For 10 crystals that contain sulfur, the shear modulus and minimum direct gap were computed with PBE+D3(BJ) in the unnamed code. The table shows them.

```
crystal    structure  shear modulus (GPa)  minimum direct gap (eV)
Sc2SeS2        P-3m1                  4.9                      1.6
SeS2              C2                 11.5                      1.6
GaTlS2         P-6m2                 16.5                      0.3
CeSO            P3m1                 23.4                      0.4
Bi4SeS5           Pm                 23.6                      0.5
BiSbS3          C2/m                 24.1                      0.3
ZrHf2Se5S       P3m1                 26.9                      0.9
ZrHfS4          C2/m                 28.0                      0.7
WMoSe3S       Pmn2_1                 43.7                      1.1
WTeS          P6_3mc                 49.0                      1.5
```

The minimum direct gap does not follow the shear modulus in any clear way in this set.